For 10 films that contain oxygen, the electron affinity, ionisation energy and band gap were calculated with WC using Quantum ESPRESSO, and the results are given in the following table. These calculations were based on structures that had earlier been relaxed with r2SCAN.

```
crystal,crystal structure,film,electron affinity (eV),ionisation energy (eV),band gap (eV)
HfGeO4(10-10),P6_3mc,5.2 Å,4.46,5.655,1.197
ZnWO4(001),P2/c,12.3 Å,4.98,7.724,2.747
RbBrO3(11-20),R3m,12.3 Å,2.45,6.605,4.151
MgO(001),rock salt,8.4 Å,1.55,5.228,3.674
SrZrO3(001),Pnma,8.6 Å,2.26,5.775,3.517
HfSiO4(100),P-42_1m,4.5 Å,3.02,8.120,5.097
MoPbO4(001),I4_1/a,12.0 Å,4.39,7.047,2.659
HfMoN2O2(001),C2/m,13.0 Å,5.81,7.029,1.219
KAlMo2O8(10-10),P-3m1,9.7 Å,5.88,6.421,0.537
Bi2SeO2(101),I4/mmm,11.1 Å,3.29,4.620,1.333
```

Of the crystals in the table, KAlMo2O8(10-10) had the largest electron affinity, at 5.88 eV, and MgO(001) the smallest, at 1.55 eV. A smaller band gap was usually found in the crystals whose electron affinity was larger.

One exception was ZnWO4(001), whose electron affinity of 4.98 eV was larger than the 3.29 eV of Bi2SeO2(101), while its band gap, 2.747 eV, was larger than that of Bi2SeO2(101), 1.333 eV. A mean electron affinity of 5.36 eV was found for the 3 crystals that contain molybdenum, against 3.14 eV for the rest.